Values of formation energy and maximum atomic spin moment for 13 crystals that contain niobium are given below. They were computed with VASP using PBE+U.

```
crystal              formation energy (eV/atom)  max. spin moment of an atom (μB)
SrNb2V2O9 (Aea2)                         -2.890                               1.9
SrNb2Ni2O9 (Aea2)                        -2.290                               2.0
Sr2NbVO6 (I4/mmm)                        -3.150                               1.8
SrNb2Cr2O9 (Cmc2_1)                      -2.789                               3.0
Ba4NbCoO8 (Cmmm)                         -2.872                               3.1
Mg2Nb2CrO8 (C2/c)                        -2.914                               3.7
Nb2Mn2Cd2O9 (P-3c1)                      -2.344                               4.6
LaNbVO6 (C2)                             -3.188                               1.0
Ba2NbFeO6 (Fm-3m)                        -2.932                               4.3
Nb2VTlO8 (C2/c)                          -2.539                               1.9
Nb2Mn2CoO8 (C2/c)                        -2.474                               4.6
EuNb2Sb2O9 (Cmc2_1)                      -2.672                               6.7
NbVPbO6 (R3)                             -2.466                               0.0
```

Across the listed crystals, formation energy and maximum atomic spin moment vary without a clear connection.